Below, the band gaps are listed for 10 crystals that contain sodium. These values were obtained from calculations with WC in FLEUR. All structures used here had first been relaxed with PBEsol. Unlike the other columns, the mean atomic mass follows from the formula and not from the calculations.

```
crystal            band gap (eV)  mean atomic mass (u)
Rb2NaAlF6 (Fm-3m)          7.011                 33.49
RbNaF2 (P4/mmm)            4.905                 36.61
NaGaS2 (I4/mcm)            2.438                 39.21
NaAgCl2 (Pmmn)             2.062                 50.44
NaLiAg2Cl4 (Pmm2)          1.892                 48.43
NaMgSb (P4/nmm)            1.050                 56.35
NaCrSe2 (R-3m)             0.793                 58.23
Na2AgSn (F-43m)            0.000                 68.14
NaMoO2 (R-3m)              0.000                 37.73
NaHg2 (P6/mmm)             0.000                141.39
```

Where the mean atomic mass is higher, the band gap is mostly smaller. This does not hold for NaAgCl2 and NaMoO2. The mean atomic mass of NaAgCl2 is higher (50.44 u against 37.73 u), but its band gap is larger, at 2.062 eV against 0.000 eV.